**Computed band gaps of crystals of space group Cm that contain tellurium**

For 11 crystals of space group Cm that contain tellurium we calculated the band gaps with SCAN in VASP, and the table collects the results. Before any of this, the structures had already been relaxed with r2SCAN. We didn't compute the mean atomic mass. It is set by the formula of each crystal.

| crystal | band gap (eV) | mean atomic mass (u) |
|---|---|---|
| AlGa2In3Te6 | 0.0 | 106.37 |
| Cd2Hg2Te3Se | 0.0 | 135.97 |
| CdHg3Te3Se | 0.0 | 146.99 |
| Hg4Te3Se | 0.0 | 158.02 |
| Sn8Pb2Te5Se5 | 0.2 | 119.85 |
| Cd3HgTe3Se | 0.2 | 124.95 |
| Hf4TeSe2S5 | 0.3 | 96.65 |
| Ge2Bi2Te4S | 0.4 | 122.85 |
| Cd4Te3Se | 0.7 | 113.93 |
| Cd3TeSeS | 0.8 | 95.98 |
| Zn7Te5SeS | 1.3 | 86.19 |

The 4 crystals that contain sulfur have a mean band gap of 0.7 eV. For the rest, the mean is 0.2 eV. If you sort by mean atomic mass, the band gap tends to drop as you go along. It is a tendency, not a strict rule. One pair that breaks the pattern is Cd3HgTe3Se and AlGa2In3Te6. The mean atomic mass of Cd3HgTe3Se is 124.95 u and that of AlGa2In3Te6 is 106.37 u, yet the band gap of Cd3HgTe3Se, 0.2 eV, is larger than the 0.0 eV of AlGa2In3Te6.